The table lists formation energy and band gap for 16 crystals that contain zinc. All values were calculated with PBEsol in GPAW 26.7.0.

| crystal | structure | formation energy (eV/atom) | band gap (eV) |
|---|---|---|---|
| MgZnSnO4 | Imma | −1.8985 | 0.928 |
| HfZn2SnO6 | P2_1/c | −2.0856 | 2.443 |
| ZnCd2Hg2S5 | Cm | −0.5010 | 0.456 |
| ZnSnSb2 | R3m | 0.0025 | 0.000 |
| LaZn2SbO6 | R-3 | −2.0102 | 2.758 |
| ZnGa4 | P4/nbm | 0.0267 | 0.000 |
| Zn2SeS | P-4m2 | −0.7395 | 1.570 |
| MgZnCd4Te4Se2 | P3m1 | −0.5330 | 0.470 |
| MgZn2Cd3O6 | Cm | −1.4295 | 0.431 |
| ZnCd7Se8 | P3m1 | −0.5656 | 0.526 |
| RbZnBr3 | P6_3/mmc | −1.3485 | 3.041 |
| YZn2Si2 | P-3m1 | −0.3124 | 0.000 |
| ZnSiSbAs | R3m | −0.0231 | 0.000 |
| Li4ZnRh2Pb | R3m | −0.2702 | 0.000 |
| Zn3HgTe3S | P3m1 | −0.3622 | 0.000 |
| Nb4Zn3Al6Si3 | Pmm2 | −0.3649 | 0.000 |

- Crystals with a higher formation energy mostly have a smaller band gap.
- ZnCd7Se8 does not follow this. Its formation energy is higher than that of MgZn2Cd3O6, −0.5656 eV/atom against −1.4295 eV/atom. Yet its band gap is larger: 0.526 eV against 0.431 eV.
- Of the crystals in the table, 4 contain oxygen. Mean band gap of this group: 1.640 eV. Mean band gap of the others: 0.505 eV.